Computed defect formation energy and maximum shift of a host atom of point defects in crystals that contain selenium

The table lists defect formation energy and maximum shift of a host atom for 10 point defects in crystals that contain selenium. We compute every value with MACE-MPA-0+D3(BJ), running MACE.

| crystal | crystal structure | defect | defect formation energy (eV) | max. shift of a host atom (Å) |
|---|---|---|---|---|
| SnSeS | P3m1 | S-on-Se antisite (site 2 of 2), cell of 24 atoms | -0.270 | 0.054 |
| Cd5SeS4 | R3m | O interstitial, cell of 31 atoms | -0.264 | 0.890 |
| InCuSe2 | I-42d | Cu-on-In antisite, cell of 32 atoms | 1.054 | 0.206 |
| MgZnSe2 | P3m1 | Zn-on-Mg antisite (site 2 of 3), cell of 36 atoms | 1.137 | 0.081 |
| InSe | P-6m2 | In interstitial, +2% biaxial strain in the (0001) plane, cell of 33 atoms | 1.510 | 0.308 |
| SiSe2 | Ibam | Se vacancy, cell of 35 atoms | 1.888 | 0.365 |
| Cd3SeS2 | P3m1 | Se vacancy, cell of 23 atoms | 2.659 | 0.613 |
| WMo3Se8 | Pmm2 | Se vacancy (site 3 of 4), cell of 23 atoms | 2.939 | 0.038 |
| WMoSe4 | P-6m2 | Se-on-W antisite, cell of 24 atoms | 3.609 | 0.200 |
| WSeS | P-6m2 | Se-on-W antisite (next to 6 Se), cell of 24 atoms | 4.104 | 0.234 |

If we scan the maximum shift of a host atom column, the O interstitial in Cd5SeS4 comes out on top and the Se vacancy in WMo3Se8 ends up at the bottom. Maximum shift of a host atom goes up and down with no clear relation to defect formation energy in these crystals. Among these crystals, 4 contain sulfur. Their maximum shift of a host atom averages 0.448 Å, compared with 0.200 Å for the others.